Computed mean nearest-neighbour distance and surface energy in films with (11-20) faces that contain sulfur

The following 16 films with (11-20) faces that contain sulfur are listed with their mean nearest-neighbour distance and surface energy, as calculated with PET-OMAD-S in the program UPET.

```
crystal	crystal structure	film	mean nearest-neighbour distance (Å)	surface energy (J/m²)
CdSiCS(11-20)	P3m1	5.0 Å	2.011	0.792
ZnS(11-20)	R3m	7.7 Å	2.261	0.481
GaCuSeS(11-20)	P3m1	3.9 Å	2.262	0.213
Zn2SeS(11-20)	R3m	3.9 Å	2.278	0.355
Zn4SeS3(11-20)	P3m1	9.5 Å	2.294	0.409
LiAlS2(11-20)	R3m	3.8 Å	2.318	0.147
Zn3Se2S(11-20)	P3m1	6.0 Å	2.332	0.448
Mg2SeS(11-20)	R3m	6.1 Å	2.423	0.556
GeS(11-20)	R3m	11.3 Å	2.445	0.312
Cd5SeS4(11-20)	R3m	6.3 Å	2.482	0.427
Cd2HgTeS2(11-20)	P3m1	4.3 Å	2.506	0.219
CdHgTeS(11-20)	R3m	6.7 Å	2.559	0.212
InTlS2(11-20)	P6_3/mmc	5.7 Å	2.609	0.457
Cs2GeCS(11-20)	P-6m2	3.6 Å	2.718	0.081
CaPbS2(11-20)	R-3m	6.1 Å	2.792	0.812
KBiS2(11-20)	R-3m	6.2 Å	2.847	0.595
```

There is no obvious connection here between the surface energy and the mean nearest-neighbour distance. The highest surface energy in the table belongs to CaPbS2(11-20) (0.812 J/m²), the lowest to Cs2GeCS(11-20) (0.081 J/m²).